**Values of ionisation energy, electron affinity and band gap for films that contain aluminium**

Values of ionisation energy, electron affinity and band gap are given for 18 films that contain aluminium. They were obtained from PBE calculations run in SIESTA 5.4.2. All calculations use structures previously relaxed with PBEsol.

```
crystal            crystal structure                   film  ionisation energy (eV)  electron affinity (eV)  band gap (eV)
TaAlO4(010)                     Pbcn                  5.6 Å                    7.46                   3.035          4.421
Al2SiGeO7(010)                    Cm                  7.9 Å                    7.31                   4.508          2.804
AlH3(11-20)                     R-3c                 11.0 Å                    6.51                   4.492          2.015
Al2BN3(10-10)                      –  8 Å, B at the surface                    6.45                   3.094          3.352
ScAl2Ga3N6(10-10)               P31m                 14.5 Å                    5.86                   3.443          2.413
AlFeF5(100)                     Immm                  3.6 Å                    5.34                   4.807          0.535
LaAlH6(11-20)                   R-3m                 12.9 Å                    5.25                   2.982          2.269
AlGaInAs3(11-20)                P3m1                  4.1 Å                    5.23                   3.471          1.762
AlIn4As2P3(11-20)                R3m                  6.2 Å                    5.12                   4.533          0.590
Al6SbAs3P2(010)                   Cm                 18.1 Å                    4.94                   4.272          0.672
AlGaIn2As4(010)                   Cm                  6.2 Å                    4.93                   4.556          0.378
AlIn4Sb2P3(010)                  R3m                  6.4 Å                    4.91                   4.480          0.431
Al6SeC3S2(10-10)                P31m                 10.4 Å                    4.62                   3.070          1.546
Al4C3(11-20)                    R-3m                  5.0 Å                    4.52                   4.301          0.224
Al2SbP(11-20)                    R3m                 18.5 Å                    4.51                   4.178          0.333
AlIn4As3P2(100)                   C2                  9.4 Å                    4.29                   3.307          0.980
AlIn2Cu3O6(010)                 C2/m                  4.7 Å                    4.14                   3.815          0.329
Sc3Al2N5(100)                   C2/m                  8.8 Å                    3.69                   2.750          0.945
```

A larger band gap mostly goes with a higher ionisation energy in these crystals. The trend does not hold for Al6SeC3S2(10-10) relative to AlFeF5(100): band gap 1.546 eV against 0.535 eV, ionisation energy 4.62 eV against 5.34 eV. The crystal with the larger band gap thus has the lower ionisation energy. The band gap is largest for TaAlO4(010) and smallest for Al4C3(11-20), at 4.421 eV and 0.224 eV respectively. The 3 crystals that contain oxygen have a mean band gap of 2.518 eV, the remaining ones 1.230 eV.